# Computed minimum direct gap and surface energy for films with (100) faces

The table lists 11 films with (100) faces with their minimum direct gap and surface energy. All values come from LDA calculations run in Quantum ESPRESSO.

| crystal | crystal structure | film | minimum direct gap (eV) | surface energy (J/m²) |
|---|---|---|---|---|
| HfO2(100) | P4_2/nmc | 19.5 Å | 3.8 | 1.67 |
| ZrO2(100) | P4_2/nmc | 8.9 Å | 3.0 | 1.76 |
| ZnHgF4(100) | Cmmm | 10.5 Å | 1.6 | 0.47 |
| PbClF(100) | P4/nmm | 6.0 Å | 3.3 | 0.52 |
| SiO2(100) | P4_12_12 | 4.9 Å | 5.9 | 0.81 |
| In3AsP2(100) | Imm2 | 6.3 Å | 0.9 | 0.77 |
| ZnGeN2(100) | Pna2_1 | 10.8 Å | 1.1 | 1.97 |
| Sc2InN3(100) | C2/m | 9.5 Å | 0.2 | 2.45 |
| SnO2(100) | I4_1/amd | 4.0 Å | 1.8 | 1.09 |
| Sc3Ga2N5(100) | C2/m | 10.4 Å | 1.0 | 1.88 |
| Ga3SbAsP(100) | Imm2 | 4.0 Å | 0.8 | 0.63 |

In the table, Sc2InN3(100) has the highest surface energy. That value is 2.45 J/m². At the other end sits ZnHgF4(100), with 0.47 J/m². Put the surface energy next to the minimum direct gap. No clear pattern shows up in this set.